The maximum gap near the Fermi level and maximum atomic spin moment given here for 10 point defects in crystals that contain oxygen are calculated values (HSEsol, VASP 6.6.1). Prior to these calculations, the crystal structures were relaxed with PBEsol.

| crystal | crystal structure | defect | max. gap near the Fermi level (eV) | max. spin moment of an atom (μB) |
|---|---|---|---|---|
| TiO2 | P4_2/mnm | Ti vacancy, cell of 23 atoms | 1.5 | 0.782 |
| AlGaIn2O6 | Cm | Cd-doped, cell of 30 atoms | 2.5 | 0.337 |
| AlGaCu2O4 | P-3m1 | Hg-doped, cell of 32 atoms | 1.0 | 0.270 |
| PaYO4 | I4_1/amd | Pa vacancy, cell of 23 atoms | 3.1 | 0.543 |
| NaMnO2 | P-1 | Mn vacancy, cell of 31 atoms | 1.1 | 3.715 |
| Al4Bi2O9 | Pbam | Bi vacancy, cell of 29 atoms | 3.6 | 0.577 |
| MgZnO2 | P3m1 | 12.5% Cu | 1.6 | 0.617 |
| ZrHf3O8 | Amm2 | Nb-doped, cell of 24 atoms | 3.3 | 0.772 |
| TaNbO5 | Pmc2_1 | Mo-doped, cell of 28 atoms | 2.3 | 0.730 |
| LiCoO2 | R-3m | H interstitial, cell of 29 atoms | 2.3 | 0.372 |

The Mn vacancy in NaMnO2 has the largest maximum atomic spin moment of all entries, 3.715 μB, while Hg-doped AlGaCu2O4 has the smallest maximum atomic spin moment, 0.270 μB. In this set of crystals, the maximum atomic spin moment does not follow the maximum gap near the Fermi level in any clear way.